## Crystals of three elements: reflectance at 589 nm and band gap

I computed reflectance at 589 nm and band gap for 18 crystals of three elements with TASK, using VASP 6.6.1. The results are in the table. Before computing the values, I relaxed the structures with r2SCAN. The mean atomic mass column comes straight from the formula.

| crystal | reflectance at 589 nm (%) | band gap (eV) | mean atomic mass (u) |
|---|---|---|---|
| Mn3TeO6 (R-3) | 10.0 | 1.43 | 39 |
| BaSnO3 (cubic perovskite) | 10.4 | 2.25 | 61 |
| LaAlO3 (R-3c) | 10.7 | 5.21 | 43 |
| Si3Sn3N8 (Pm) | 12.7 | 2.64 | 39 |
| Ta2ZnO6 (P4_2/mnm) | 13.8 | 4.01 | 58 |
| Ba3PdO4 (I4/mmm) | 14.2 | 2.49 | 73 |
| LaSO (Cmce) | 14.7 | 2.29 | 62 |
| Mn3MoO6 (R-3) | 17.1 | 0.54 | 36 |
| Ti3Bi4O12 (I4/mmm) | 18.8 | 2.44 | 62 |
| LaSeO (Cmce) | 20.6 | 1.25 | 78 |
| PbTiO3 (cubic perovskite) | 20.8 | 2.41 | 61 |
| W3MoO12 (I4mm) | 23.2 | 1.03 | 52 |
| Mn3WO6 (R-3) | 23.7 | 1.63 | 44 |
| Si3Sn3P8 (Pm) | 34.6 | 0.00 | 49 |
| CaNbO3 (R-3c) | 51.1 | 0.00 | 36 |
| TiPbSe3 (cubic perovskite) | 56.7 | 0.00 | 98 |
| BaNbO3 (cubic perovskite) | 76.4 | 0.00 | 56 |
| SrNbO3 (R-3c) | 79.2 | 0.00 | 46 |

Where the reflectance at 589 nm is higher, the band gap is mostly smaller. One exception: Ba3PdO4 has a higher reflectance at 589 nm than Mn3TeO6, 14.2 % against 10.0 %, but its band gap is larger, 2.49 eV against 1.43 eV. Crystals that contain niobium (3 of them) show a mean reflectance at 589 nm of 68.9 %. The others show 20.1 %.